**Computed elastic constant C12, elastic constant C13 and volume per atom of crystals of space group P4/mmm**

What you see in the table are the elastic constant C12, elastic constant C13 and volume per atom of 12 crystals of space group P4/mmm, calculated with PET-MAD-S 1.6 using UPET.

```
crystal	C12 (GPa)	C13 (GPa)	volume per atom (Å³)
Cs2IBr	5	5.5	44.6
MgSnTeSe	45	16.7	26.9
CsTlF2	30	16.4	24.5
LuGaIn2	41	42.4	21.7
BaAl4Si3	44	33.0	21.4
SrAlS2F	67	38.7	17.7
Ti3Ru2W	111	86.1	15.0
NbIrRu2	193	206.5	14.6
TaNb2Ru9	214	215.4	14.6
TiNbC2	173	84.1	10.8
Ga5InN6	68	180.0	10.0
Al5InN6	45	165.3	9.2
```

The elastic constant C12 is highest for TaNb2Ru9 (214 GPa) and lowest for Cs2IBr (5 GPa). In general, a higher elastic constant C13 comes with a higher elastic constant C12 in this table, with some exceptions. One pair that breaks the pattern is LuGaIn2 and MgSnTeSe. The elastic constant C13 of LuGaIn2 is 42.4 GPa and that of MgSnTeSe is 16.7 GPa, yet the elastic constant C12 of LuGaIn2, 41 GPa, is lower than the 45 GPa of MgSnTeSe. The same thing happens with Ga5InN6 and TiNbC2. Ga5InN6 has a higher elastic constant C13 than TiNbC2 (180.0 GPa versus 84.1 GPa), and still its elastic constant C12 is lower, 68 GPa compared with 173 GPa. Group the crystals into those that contain niobium, 3 of them, and the others. The mean elastic constant C12 is 193 GPa for the first group and 51 GPa for the second.